## Volume per atom, maximum atomic spin moment, maximum zone-centre phonon frequency without LO shift and minimum optical phonon frequency for crystals that contain manganese

The table below gives the volume per atom, maximum atomic spin moment, maximum zone-centre phonon frequency without LO shift and minimum optical phonon frequency of 13 crystals that contain manganese, which I calculated with PBE in the unnamed code.

```
crystal             volume per atom (Å³)  max. spin moment of an atom (μB)  max. phonon at Γ, no LO shift (cm⁻¹)  min. optical phonon at Γ (cm⁻¹)
MnAgO2 (P6_3/mmc)                 12.709                              3.32                                   527                             40.0
Li2Mn3CdO8 (R-3m)                 11.470                              2.47                                   625                             89.2
TiMnSbAs (P3m1)                   18.853                              3.04                                   259                            145.7
MnHgS2 (P-4m2)                    24.239                              4.11                                   273                             43.9
Mn2Ni (I4/mmm)                    10.930                              1.13                                   288                            160.2
MnSi2 (fluorite)                  13.998                              1.56                                   324                            283.7
Mn6GaAuC2 (P4/mmm)                11.901                              2.65                                   660                             91.8
Ti2MnRu (P4/mmm)                  13.959                              0.71                                   336                            162.1
MnFe3 (Cmmm)                      11.257                              2.30                                   317                            108.8
MnB2 (P6/mmm)                      7.535                              1.72                                   871                            378.8
CaMnF4 (I4/mcm)                   13.424                              4.15                                   424                            -72.4
MnRh2Ge (Heusler)                 14.012                              3.67                                   235                            159.4
Mn3GaP (Pm-3m)                    16.860                              3.02                                   530                           -114.5
```

On the whole, the minimum optical phonon frequency falls as the maximum atomic spin moment rises, though not for every pair. MnRh2Ge goes against this. Its maximum atomic spin moment is larger than that of Li2Mn3CdO8 (3.67 μB against 2.47 μB), yet its minimum optical phonon frequency is higher (159.4 cm⁻¹ against 89.2 cm⁻¹). TiMnSbAs and Mn3GaP have nearly the same maximum atomic spin moment (3.04 μB and 3.02 μB) but clearly different minimum optical phonon frequency (145.7 cm⁻¹ and -114.5 cm⁻¹). Negative values in the phonon frequency table stand for imaginary frequencies. Where one appears, I take it to mean that the structure is unstable as given.